# Table of formation energy and minimum direct gap: crystals of space group Cc

For this sheet I ran PBE calculations in GPAW on 11 crystals of space group Cc. The table gives the resulting formation energy and minimum direct gap. I obtained the mean atomic mass from the formula of each crystal, not from the calculations.

| crystal | formation energy (eV/atom) | minimum direct gap (eV) | mean atomic mass (u) |
|---|---|---|---|
| GaSbTe3 | -0.15 | 0.652 | 115 |
| ZrSi2N4 | -1.02 | 1.945 | 29 |
| AlIn2As3 | -0.32 | 0.193 | 80 |
| BiSbS3 | -0.24 | 1.604 | 85 |
| SrAgAsS3 | -0.78 | 2.078 | 61 |
| MgAgAsS3 | -0.54 | 2.127 | 51 |
| GaInTe3 | -0.31 | 0.897 | 113 |
| Mg2VInO6 | -2.18 | 2.176 | 31 |
| InP3O9 | -1.99 | 4.415 | 27 |
| Ti2N2O | -1.79 | 1.481 | 28 |
| AgHgAsS3 | -0.14 | 1.296 | 80 |

The minimum direct gap is largest for InP3O9, with 4.415 eV, and smallest for AlIn2As3, with 0.193 eV. Crystals with a larger minimum direct gap mostly have a lower formation energy.

One counterexample is MgAgAsS3 compared with Ti2N2O. Its minimum direct gap is larger (2.127 eV versus 1.481 eV), while its formation energy is higher (-0.54 eV/atom versus -1.79 eV/atom). Split into two groups, the table gives a mean minimum direct gap of 2.691 eV for the 3 crystals that contain oxygen and 1.349 eV for all others.